This table gives calculated density, volume per atom, effective hole mass and effective electron mass for 10 crystals that contain tellurium. The calculations used PBEsol and were run in Quantum ESPRESSO 7.5.

\begin{tabular}{lrrrr}
\hline
crystal & density (g/cm³) & volume per atom (Å³) & hole mass (mₑ) & electron mass (mₑ) \\
\hline
BaPb3Te4 (Pm-3m) & 7.4 & 35.68 & 0.1 & 0.13 \\
Zn5TeSe4 (I-4m2) & 5.5 & 23.37 & 0.2 & 0.09 \\
Zn4Te3S (Cm) & 5.5 & 25.64 & 0.2 & 0.12 \\
Zn3Te2S (P3m1) & 5.4 & 24.94 & 0.2 & 0.11 \\
Cd12TeSeS10 (P1) & 5.0 & 25.80 & 0.3 & 0.10 \\
Mg3HgTe3Se (R3m) & 4.8 & 31.90 & 0.2 & 0.10 \\
ZnAlInTe2S2 (C2) & 4.7 & 26.69 & 0.3 & 0.23 \\
KYTe2 (R-3m) & 4.7 & 34.16 & 0.3 & 0.44 \\
CsNa2CuTe2 (P4mm) & 3.9 & 35.30 & 0.4 & 0.13 \\
Mg6TeS5 (P3m1) & 2.5 & 24.09 & 0.4 & 0.24 \\
\hline
\end{tabular}

At 7.4 g/cm³, BaPb3Te4 has the highest density in the table, and Mg6TeS5, at 2.5 g/cm³, has the lowest. As a rule, though with some exceptions, the effective hole mass is smaller for crystals whose density is higher. Against this tendency, the effective hole mass of Cd12TeSeS10 is larger than that of Mg3HgTe3Se, 0.3 mₑ as opposed to 0.2 mₑ, even though Cd12TeSeS10 has the higher density of the two (5.0 g/cm³ as opposed to 4.8 g/cm³).